For 7 crystals of space group P6_3mc that contain sulfur, transverse speed of sound, Poisson's ratio and elastic constant C13 were computed at the Stillinger-Weber level with LAMMPS, as listed below.

| crystal | transverse speed of sound (km/s) | Poisson's ratio | C13 (GPa) |
|---|---|---|---|
| CdS | 2.9 | 0.222 | 30.0 |
| CdHgS2 | 2.3 | 0.286 | 39.9 |
| Hg2SeS | 1.6 | 0.340 | 42.1 |
| HgS | 1.8 | 0.342 | 49.0 |
| ZnHg3S4 | 1.8 | 0.355 | 50.0 |
| ZnS | 2.3 | 0.372 | 63.1 |
| ZnHgS2 | 2.1 | 0.354 | 64.0 |

ZnS has the highest Poisson's ratio in the table, 0.372, and CdS the lowest, 0.222. A higher Poisson's ratio tends to go with a higher elastic constant C13 in this set. ZnHg3S4 and ZnHgS2 go against this: ZnHg3S4 has the higher Poisson's ratio (0.355 against 0.354), yet its elastic constant C13 is lower, 50.0 GPa against 64.0 GPa. Going down the group, the Poisson's ratio follows no single direction: ZnS 0.372, CdS 0.222, HgS 0.342. With Poisson's ratios of 0.355 and 0.354, ZnHg3S4 and ZnHgS2 are almost equal in Poisson's ratio, while their elastic constants C13 of 50.0 GPa and 64.0 GPa differ clearly.